### Sulfur vacancies and their calculated outward shift of the neighbours, defect formation energy and maximum shift of a host atom

Listed below are the calculated outward shift of the neighbours, defect formation energy and maximum shift of a host atom of 9 sulfur vacancies. All values come from rev-vdW-DF2 calculations carried out in VASP.

| crystal | crystal structure | defect | mean outward shift of neighbours (Å) | defect formation energy (eV) | max. shift of a host atom (Å) |
|---|---|---|---|---|---|
| Hf3SeS5 | P3m1 | S vacancy (site 2 of 5), cell of 35 atoms | 0.062 | 4.34 | 0.06 |
| WSnSe2S2 | P3m1 | S vacancy (next to 3 W), cell of 23 atoms | −0.007 | 4.09 | 0.18 |
| Mo2Te3S | P3m1 | S vacancy, cell of 23 atoms | 0.017 | 3.65 | 0.12 |
| Mo2TeSe2S | P3m1 | S vacancy, cell of 23 atoms | −0.009 | 3.65 | 0.07 |
| WMoS4 | P-6m2 | S vacancy (next to 3 Mo), +1.6% biaxial strain in the (0001) plane, cell of 23 atoms | −0.020 | 3.43 | 0.04 |
| Mo4SeS7 | P3m1 | S vacancy (site 5 of 7), cell of 35 atoms | −0.006 | 3.22 | 0.07 |
| Ga2SeS | R3m | S vacancy, cell of 27 atoms | −0.219 | 3.16 | 0.25 |
| Sb4Se3S3 | Pm | S vacancy (site 2 of 6), cell of 39 atoms | −0.263 | 1.77 | 0.52 |
| TiWSe2S2 | P-6m2 | S vacancy, cell of 23 atoms | 0.261 | 1.53 | 0.85 |

The defect formation energy ranges from 1.53 eV for the S vacancy in TiWSe2S2 to 4.34 eV for the S vacancy in Hf3SeS5. The defect formation energy broadly runs against the maximum shift of a host atom: where the maximum shift of a host atom is larger, the defect formation energy is mostly lower. An exception is found in the S vacancy in WSnSe2S2 and the S vacancy in WMoS4: although the maximum shift of a host atom of the S vacancy in WSnSe2S2 is larger (0.18 Å against 0.04 Å), its defect formation energy is higher than that of the S vacancy in WMoS4 (4.09 eV against 3.43 eV). All defects considered are neutral. Their energies are given for atoms exchanged with the pure elements.